# Elastic constant C13 and shear modulus of crystals of space group R3m

This table gives calculated elastic constant C13 and shear modulus for 17 crystals of space group R3m. The calculations used SevenNet-0+D3(BJ) and were run in SevenNet.

| crystal | C13 (GPa) | shear modulus (GPa) |
|---|---|---|
| Si6GeC7 | 103.63 | 121 |
| AlGa4N5 | 101.35 | 91 |
| ZnGaTlO4 | 124.38 | 40 |
| AlGa4As5 | 43.35 | 28 |
| AlGa4P5 | 56.58 | 27 |
| Al2GaIn4P7 | 49.56 | 26 |
| MgCdS2 | 41.09 | 18 |
| ScSbTeSe2 | 28.74 | 18 |
| InS | 14.78 | 16 |
| Bi3SbSe6 | 36.31 | 15 |
| LuTlAsCl | 24.94 | 14 |
| Al2SeS | −1.81 | 13 |
| Mg2Zn3Cd2Te7 | 31.95 | 12 |
| MgCdTe2 | 30.22 | 9 |
| InSbTe2S | 32.31 | 7 |
| InTe | 11.22 | 7 |
| SbAsTe2S | 29.68 | 6 |

As a rule, a higher shear modulus comes with a higher elastic constant C13 here, with some exceptions. The tendency does not hold for InS and InSbTe2S. With 16 GPa, InS has a higher shear modulus than InSbTe2S (7 GPa), while its elastic constant C13, 14.78 GPa, is lower than that of InSbTe2S (32.31 GPa). Another exception is Al2SeS compared with SbAsTe2S. Its shear modulus is higher, 13 GPa against 6 GPa. Its elastic constant C13, at −1.81 GPa, is nonetheless lower than that of SbAsTe2S, at 29.68 GPa. The mean shear modulus is 10 GPa among the 6 crystals that contain tellurium and 37 GPa among the others.